### Films that contain cobalt: computed net spin moment per atom, density of states near the Fermi level and work function

The table lists 8 films that contain cobalt. For each, it gives the net spin moment per atom, density of states near the Fermi level and work function. The values were calculated with rev-vdW-DF2 in VASP. Before these calculations, the structures were relaxed with PBEsol.

```
crystal,crystal structure,film,net moment per atom (μB),DOS within 0.2 eV of the Fermi level (states/eV per atom),work function (eV)
Co2Cu(001),P2/m,12.1 Å,1.09,1.1,5.17
AlCo(10-10),R-3m,6.2 Å,0.28,1.0,4.48
Fe3CoNiPd(010),Amm2,7.3 Å,1.81,1.0,4.85
FeCo2(11-20),P-6m2,7.3 Å,2.03,1.0,4.50
V2MnCo(110),P4/mmm,8.1 Å,0.11,0.9,4.84
FeCoNi(11-20),P3m1,6.2 Å,1.68,1.2,4.62
HfCo(110),CsCl type,8.8 Å,0.00,0.7,4.16
Al2CoCu(110),P4/mmm,8.0 Å,0.03,0.5,4.88
```

Density of states near the Fermi level and net spin moment per atom tended to rise together. A higher density of states near the Fermi level usually came with a larger net spin moment per atom. The tendency failed for Co2Cu(001) and Fe3CoNiPd(010). Co2Cu(001) had a higher density of states near the Fermi level (1.1 states/eV per atom against 1.0 states/eV per atom). But its net spin moment per atom of 1.09 μB was smaller than the 1.81 μB of Fe3CoNiPd(010).

The mean net spin moment per atom was 1.84 μB for the 3 crystals that contain iron. It was 0.30 μB for all other crystals. The net spin moment per atom ranged from 0.00 μB for HfCo(110) to 2.03 μB for FeCo2(11-20).